Calculated minimum direct gap, mean nearest-neighbour distance and electron affinity of sheets that contain selenium

In what follows, 13 sheets that contain selenium are compared by their minimum direct gap, mean nearest-neighbour distance and electron affinity, all calculated with r2SCAN+D3(BJ) in the unnamed plane-wave code.

| crystal | form | minimum direct gap (eV) | mean nearest-neighbour distance (Å) | electron affinity (eV) |
|---|---|---|---|---|
| Ga4SeS5 | single layer | 2.63 | 2.252 | 3.64 |
| MgPSe3 | 2 layers | 2.47 | 2.301 | 3.78 |
| As2Se3 | 2 layers | 2.02 | 2.400 | 3.77 |
| AgBiP2Se6 | 2 layers | 1.90 | 2.327 | 3.92 |
| HfSe2 | 2 layers | 1.78 | 2.670 | 5.02 |
| ZrHf2Se4S2 | single layer | 1.76 | 2.600 | 5.00 |
| In2SeS | 2 layers | 1.66 | 2.583 | 4.37 |
| MoSeS | 3 layers | 1.61 | 2.440 | 4.14 |
| Zr2HfSe6 | single layer | 1.53 | 2.676 | 5.07 |
| BiSe2 | 3 layers | 1.18 | 2.587 | 3.92 |
| Bi2TeSe2 | 3 layers | 1.06 | 2.940 | 4.74 |
| BiSbTeSe2 | parallel, Se over Te | 0.93 | 2.898 | 4.70 |
| Hf3SnSe2S6 | single layer | 0.33 | 2.568 | 6.24 |

Broadly, the minimum direct gap and the mean nearest-neighbour distance move in opposite directions, with some exceptions. One exception is HfSe2: its minimum direct gap is larger than that of Hf3SnSe2S6 (1.78 eV against 0.33 eV), yet its mean nearest-neighbour distance, 2.670 Å, is larger than that of Hf3SnSe2S6, 2.568 Å. ZrHf2Se4S2 and MoSeS likewise run against the tendency, since ZrHf2Se4S2 combines a larger minimum direct gap (1.76 eV versus 1.61 eV for MoSeS) with a mean nearest-neighbour distance of 2.600 Å, which is larger than the 2.440 Å found for MoSeS. At the top of the range in minimum direct gap stands Ga4SeS5 with 2.63 eV, while Hf3SnSe2S6, with 0.33 eV, sits at the bottom.